Computed formation energy and band gap, crystals that contain tantalum

Quantum ESPRESSO was used with PBE to calculate the formation energy and band gap of the 8 crystals that contain tantalum tabulated below. Please note that the mean atomic mass is fixed by the formula alone and is not one of the calculated quantities.

| crystal | structure | mean atomic mass (u) | formation energy (eV/atom) | band gap (eV) |
|---|---|---|---|---|
| RbLiTa2O6 | Amm2 | 55 | -2.5908 | 2.56 |
| LaTaO4 | I-4m2 | 64 | -3.1196 | 2.37 |
| LiTaN2 | R-3m | 54 | -0.8884 | 1.35 |
| LaScTa2Se8 | Cm | 98 | -1.0153 | 0.56 |
| Ta2N | CdI2 type | 125 | -0.8140 | 0.00 |
| Ta2IrRuO8 | Cmmm | 65 | -1.8294 | 0.00 |
| TaW4 | Fmmm | 183 | -0.0447 | 0.00 |
| TaMoCN | P3m1 | 76 | -0.4448 | 0.00 |

As a rule, though not without exception, a higher mean atomic mass is accompanied by a smaller band gap in this set. LaScTa2Se8 and Ta2IrRuO8 go against this tendency. The mean atomic mass of LaScTa2Se8 is higher (98 u compared with 65 u), but its band gap, at 0.56 eV, is larger than the 0.00 eV of Ta2IrRuO8. The 3 crystals that contain oxygen have a mean band gap of 1.64 eV. For the remaining entries the mean is 0.38 eV.